The table lists the lattice parameter a, transverse speed of sound and Young's modulus of 7 crystals of space group P3m1 that contain arsenic, calculated with SevenNet-0 in SevenNet 0.13.0.

\begin{tabular}{lrrr}
\hline
crystal & a (Å) & transverse speed of sound (km/s) & Young's modulus (GPa) \\
\hline
Al3AsN2 & 3.209 & 3.334 & 112.5 \\
Al3SbAs2 & 4.151 & 2.517 & 63.8 \\
Ga3SbAs2 & 4.163 & 1.899 & 49.5 \\
AlIn2As3 & 4.263 & 2.084 & 55.2 \\
Al6Sb5As & 4.342 & 2.175 & 50.9 \\
AlInSbAs & 4.400 & 1.910 & 46.0 \\
In3SbAs2 & 4.482 & 1.586 & 36.2 \\
\hline
\end{tabular}

The transverse speed of sound ranges from 1.586 km/s for In3SbAs2 to 3.334 km/s for Al3AsN2. As a rule, though not without exception, the crystals with a higher transverse speed of sound also show a higher Young's modulus. Al6Sb5As and AlIn2As3 run against this tendency. The transverse speed of sound of Al6Sb5As is higher (2.175 km/s against 2.084 km/s), yet its Young's modulus is lower (50.9 GPa against 55.2 GPa). The transverse speed of sound decreases monotonically along the series Al3SbAs2 2.517 km/s, Ga3SbAs2 1.899 km/s, In3SbAs2 1.586 km/s, in which only one element changes down its group.